## Calculated ionisation energy and minimum direct gap of films with (11-20) faces

This table holds calculated values of the ionisation energy and minimum direct gap for 11 films with (11-20) faces, obtained with PBEsol in Quantum ESPRESSO.

```
crystal            crystal structure             film  ionisation energy (eV)  minimum direct gap (eV)
SrCd2Sb2(11-20)                P-3m1            7.1 Å                    4.00                     0.36
Ga2AsN(11-20)                    R3m            5.4 Å                    4.94                     0.53
Ga2In3As5(11-20)                 R3m            6.3 Å                    4.97                     0.65
AlGaSbP(11-20)                  P3m1           12.3 Å                    4.75                     0.68
Ge3Sn(11-20)                     R3m  8.3 Å, H-capped                    4.45                     0.91
InAlN2(11-20)                   P3m1            9.9 Å                    5.37                     1.03
MgZnHgTe3(11-20)                P3m1            9.0 Å                    5.32                     1.44
GaIn2SbAs2(11-20)               P3m1            4.3 Å                    5.06                     1.53
Si(11-20)                   P6_3/mmc  7.7 Å, H-capped                    4.90                     1.88
Al2SbP(11-20)                    R3m            4.1 Å                    5.57                     1.89
Ga3As2N(11-20)                  P3m1            3.7 Å                    5.55                     2.16
```

In most cases, a crystal with a larger minimum direct gap also has a higher ionisation energy. The tendency does not hold for Ge3Sn(11-20) and Ga2AsN(11-20). With 0.91 eV against 0.53 eV, Ge3Sn(11-20) has the larger minimum direct gap, yet its ionisation energy is lower: 4.45 eV against 4.94 eV. The minimum direct gap ranges from 0.36 eV for SrCd2Sb2(11-20) to 2.16 eV for Ga3As2N(11-20).